The table below holds the maximum atomic spin moment and substitution energy for 14 point defects in crystals that contain sodium. All values are computed with r2SCAN in GPAW.

| crystal | crystal structure | defect | max. spin moment of an atom (μB) | substitution energy (eV) |
|---|---|---|---|---|
| NaCrSe2 | R-3m | Cd-doped, cell of 28 atoms | 3.026 | 1.937 |
| K2NaGaAs2 | C2/c | Ti-doped, cell of 24 atoms | 0.699 | −0.490 |
| Rb2NaYF6 | Fm-3m | Zr-doped, cell of 40 atoms | 0.663 | 3.251 |
| K2NaAlF6 | Fm-3m | Zn-doped, cell of 40 atoms | 0.474 | 4.722 |
| Na3BiO4 | P2/c | Sn-doped, cell of 32 atoms | 0.296 | −0.854 |
| KNaSe | half-Heusler | Sb-doped, cell of 24 atoms | 0.275 | 3.193 |
| KNa4Cl5 | R-3m | Cd-doped, cell of 30 atoms | 0.272 | 3.464 |
| BaNa2S2 | P-3m1 | As-doped, cell of 30 atoms | 0.269 | 3.356 |
| NaAlI4 | Pnma | Mg-doped, cell of 24 atoms | 0.201 | 2.458 |
| NaH | rock salt | Sn-doped, cell of 32 atoms | 0.156 | 3.683 |
| Na3SbO4 | P-43n | Sn-doped, cell of 32 atoms | 0.128 | 2.575 |
| NaSnN | P6_3mc | In-doped, cell of 24 atoms | 0.115 | 0.689 |
| Na3ClO | Pm-3m | Se-doped, cell of 40 atoms | 0.100 | 2.468 |
| NaNO3 | R-3c | Zn-doped, cell of 40 atoms | 0.052 | 3.168 |

The maximum atomic spin moment is largest for Cd-doped NaCrSe2, at 3.026 μB, and smallest for Zn-doped NaNO3, at 0.052 μB. Across this table, the maximum atomic spin moment shows no clear dependence on the substitution energy. All defects I list are neutral. Their energies assume that atoms are exchanged with the pure elements.